The band gap and electron affinity reported here for 14 films with (001) faces are calculated values. I obtained them with PBE+D3(BJ), as implemented in VASP, and list them in the table. The crystal structures were relaxed beforehand with PBE.

```
crystal      crystal structure                    film  band gap (eV)  electron affinity (eV)
SiO2(001)               rutile                  12.1 Å           2.42                   4.293
CdSb(001)                 Pbca                  13.1 Å           0.44                   3.990
CdAs(001)                 Pbca                  12.2 Å           0.37                   4.114
CsI3(001)                 Pnma                  15.7 Å           1.94                   4.132
AlInO3(001)               C2/m                  11.7 Å           0.89                   5.427
LiInO2(001)           I4_1/amd                   4.8 Å           0.63                   4.646
CsGaS2(001)               C2/c                  16.6 Å           2.66                   2.575
SiGeO4(001)               P2_1                  21.4 Å           2.54                   5.523
ZnO(001)             rock salt                  10.8 Å           0.66                   4.500
SrCaGe(001)               Pnma                  18.4 Å           0.15                   2.372
BaAgO2(001)                  –  9 Å, Ba at the surface           0.87                   3.336
LiAlO2(001)           P4_12_12                   9.4 Å           3.81                   2.487
MgSiO3(001)               C2/m                  11.1 Å           2.55                   3.512
KF(001)              rock salt                  13.6 Å           5.17                   0.802
```

The band gaps and electron affinities in the table do not vary together in any evident manner. Of the crystals in the table, SiGeO4(001) has the largest electron affinity, 5.523 eV, and KF(001) has the smallest, 0.802 eV.